**Table of band gap, electron affinity and ionisation energy for films that contain cadmium**

The table lists the band gap, electron affinity and ionisation energy of 8 films that contain cadmium, calculated with HSE06 in VASP. The structures were relaxed beforehand with PBE.

```
crystal          crystal structure   film  band gap (eV)  electron affinity (eV)  ionisation energy (eV)
AlInCdO4(11-20)                R3m  5.0 Å          2.192                    4.32                   6.513
Cd3SeS2(11-20)                P3m1  4.3 Å          2.975                    3.54                   6.512
MgCd2O3(11-20)                P3m1  8.7 Å          2.141                    4.25                   6.394
CdHgS2(11-20)                  R3m  4.2 Å          2.525                    3.86                   6.380
Cd2SeS(11-20)                  R3m  6.4 Å          2.514                    3.85                   6.361
Cd3TeSeS(11-20)               P3m1  6.6 Å          2.319                    3.81                   6.132
MgCdTe2(11-20)                 R3m  9.3 Å          2.631                    3.47                   6.105
MnCdS2(11-20)                  R3m  4.1 Å          2.385                    3.46                   5.842
```

The ionisation energy mostly rises with the electron affinity: a larger electron affinity tends to mean a higher ionisation energy. Against this tendency, CdHgS2(11-20) has a larger electron affinity than Cd3SeS2(11-20) (3.86 eV against 3.54 eV) and yet a lower ionisation energy (6.380 eV against 6.512 eV). The ionisation energy ranges from 5.842 eV for MnCdS2(11-20) to 6.513 eV for AlInCdO4(11-20).